Crystals that contain zirconium and their calculated formation energy, minimum optical phonon frequency and maximum zone-centre phonon frequency without LO shift

We calculate the formation energy, minimum optical phonon frequency and maximum zone-centre phonon frequency without LO shift of 16 crystals that contain zirconium with PBEsol, using VASP, and collect the values in the table below.

| crystal | formation energy (eV/atom) | min. optical phonon at Γ (cm⁻¹) | max. phonon at Γ, no LO shift (cm⁻¹) |
|---|---|---|---|
| Sr3ZrTi2O9 (P4/mmm) | −3.287 | −187 | 783 |
| ZrSn3O6 (P4/mmm) | −1.897 | −178 | 764 |
| ZrWO5 (I4mm) | −2.563 | −165 | 1016 |
| Ca2ZrO4 (I4/mmm) | −3.162 | −139 | 644 |
| Sr2ZrPbO6 (P4/mmm) | −2.533 | −88 | 749 |
| ZrHfTi2S8 (P422) | −1.235 | −79 | 392 |
| ZrTiSn2O6 (Pmm2) | −2.448 | −64 | 753 |
| BaSr2Zr3O9 (P4/mmm) | −3.383 | −64 | 785 |
| ZrSnPb2O6 (Amm2) | −2.037 | −64 | 719 |
| SrZrO3 (P4/mbm) | −3.398 | 21 | 763 |
| ZrCd2 (cubic Laves) | −0.057 | 26 | 252 |
| SrZrTiPbO6 (Pmm2) | −2.903 | 27 | 786 |
| ZrTiO4 (F-43m) | −3.129 | 36 | 972 |
| ZrHf3O8 (P-4m2) | −3.617 | 39 | 669 |
| ZrAl2 (cubic Laves) | −0.547 | 160 | 482 |
| ZrSiC2 (P-4m2) | 0.073 | 219 | 722 |

The minimum optical phonon frequency ranges from −187 cm⁻¹ for Sr3ZrTi2O9 to 219 cm⁻¹ for ZrSiC2. Across the table, the maximum zone-centre phonon frequency without LO shift gives no clear indication of the minimum optical phonon frequency. For the crystals that contain oxygen, 12 in number, the mean minimum optical phonon frequency is −69 cm⁻¹, while the remaining crystals average 82 cm⁻¹. With 783 cm⁻¹ and 786 cm⁻¹, the maximum zone-centre phonon frequency without LO shift of Sr3ZrTi2O9 and SrZrTiPbO6 is almost equal, while the minimum optical phonon frequency is −187 cm⁻¹ for Sr3ZrTi2O9 and 27 cm⁻¹ for SrZrTiPbO6.

The table lists imaginary phonon frequencies as negative numbers. Any negative value therefore marks a structure that is not stable in this form.